## Crystals that contain antimony and their formation energies

Below are formation energies of 17 crystals that contain antimony, calculated with rVV10 using VASP. The column of mean atomic mass is taken from the formulas alone.

```
crystal             formation energy (eV/atom)  mean atomic mass (u)
B3SbP4 (Amm2)                           0.5796                 34.76
GaInSbN (Cm)                            0.0595                 80.08
CdPdSb3 (I4mm)                          0.0524                116.82
InGeSbTe4 (R3m)                        -0.0365                117.09
Sb4Te5Se (Cm)                          -0.0878                120.40
GaAuSb2Te5 (P-3m1)                     -0.1053                127.58
Mg3Sb2P4 (P-43m)                       -0.1097                 48.93
GeSb2Te4 (R3m)                         -0.1136                118.08
GeSnSb4Te8 (Cm)                        -0.1388                121.37
SbTeS2 (P1)                            -0.1684                 78.37
Sb2TeSe2 (R-3m)                        -0.1849                105.81
AlInSbN (Cm)                           -0.1940                 69.39
AlGaSbP (P3m1)                         -0.2162                 62.36
GeBi2Sb2Se7 (P3m1)                     -0.3108                107.24
SnBiSbSe4 (R3m)                        -0.3661                109.33
InGe2SbS5 (P3m1)                       -0.4490                 60.24
In3GeSbS7 (P3m1)                       -0.5352                 63.61
```

B3SbP4 and In3GeSbS7 mark the two ends of the range in formation energy, with 0.5796 eV/atom and -0.5352 eV/atom. Sorting the table by formation energy leaves the mean atomic mass without any clear pattern. Averaged over the 3 crystals that contain sulfur, the formation energy is -0.3842 eV/atom. The remaining crystals average -0.0837 eV/atom.